### Results for crystals of space group I-4m2: Young's modulus and elastic constant C11

For 8 crystals of space group I-4m2, the Young's modulus and elastic constant C11 come from calculations with PET-OMAD-S in UPET. The table collects them.

```
crystal     Young's modulus (GPa)  C11 (GPa)
Zn4BeTe5                    64.53         89
In2CuAsS2                   61.78        111
Ge5Sn                       78.92        104
Ga2InSb2As                  59.00         85
B3AsN2                     490.60        476
GaB2P3                     195.61        241
VWMo2Si8                   371.28        414
In2BBi2P                    51.05         74
```

As a tendency, the Young's modulus is higher in crystals whose elastic constant C11 is higher. Compare In2CuAsS2 with Zn4BeTe5. The elastic constant C11 is 111 GPa for In2CuAsS2 and 89 GPa for Zn4BeTe5. The Young's modulus is 61.78 GPa for In2CuAsS2 and 64.53 GPa for Zn4BeTe5, so it is lower for the crystal with the higher elastic constant C11. The Young's modulus is highest for B3AsN2 (490.60 GPa) and lowest for In2BBi2P (51.05 GPa). The 3 crystals that contain indium have a mean Young's modulus of 57.28 GPa. The others have a mean of 240.19 GPa.